**Volume per atom and density of states near the Fermi level across crystals that contain titanium**

Here are 7 crystals that contain titanium. We calculated their volume per atom and density of states near the Fermi level with r2SCAN, using the unnamed plane-wave code. One column doesn't come from the calculations: the mean atomic mass. You get that from the formula.

```json
[
  {"crystal": "TiS2", "structure": "I4_1/amd", "mean atomic mass (u)": 37, "volume per atom (Å³)": 20.07, "DOS within 0.2 eV of the Fermi level (states/eV per atom)": 0.10},
  {"crystal": "Ti3MoSi4", "structure": "Pmm2", "mean atomic mass (u)": 44, "volume per atom (Å³)": 14.73, "DOS within 0.2 eV of the Fermi level (states/eV per atom)": 0.45},
  {"crystal": "Ti4ZnPbN2", "structure": "P-6m2", "mean atomic mass (u)": 62, "volume per atom (Å³)": 14.03, "DOS within 0.2 eV of the Fermi level (states/eV per atom)": 0.58},
  {"crystal": "Ti3VSi2Ge2", "structure": "Pmmm", "mean atomic mass (u)": 49, "volume per atom (Å³)": 14.80, "DOS within 0.2 eV of the Fermi level (states/eV per atom)": 0.59},
  {"crystal": "Ti3MoSi2", "structure": "P-3m1", "mean atomic mass (u)": 49, "volume per atom (Å³)": 14.77, "DOS within 0.2 eV of the Fermi level (states/eV per atom)": 0.66},
  {"crystal": "Ti3MoGe2", "structure": "P-3m1", "mean atomic mass (u)": 64, "volume per atom (Å³)": 15.35, "DOS within 0.2 eV of the Fermi level (states/eV per atom)": 0.68},
  {"crystal": "Ti3In", "structure": "Pm-3n", "mean atomic mass (u)": 65, "volume per atom (Å³)": 17.92, "DOS within 0.2 eV of the Fermi level (states/eV per atom)": 1.24}
]
```

Now compare the density of states near the Fermi level with the mean atomic mass. A higher density of states near the Fermi level mostly comes with a higher mean atomic mass. The trend isn't perfect. Compare Ti3MoSi2 with Ti4ZnPbN2. Density of states near the Fermi level: 0.66 states/eV per atom and 0.58 states/eV per atom. Mean atomic mass: 49 u and 62 u. So Ti3MoSi2 has the higher density of states near the Fermi level, but its mean atomic mass is lower. For the density of states near the Fermi level, the two ends are Ti3In at 1.24 states/eV per atom and TiS2 at 0.10 states/eV per atom.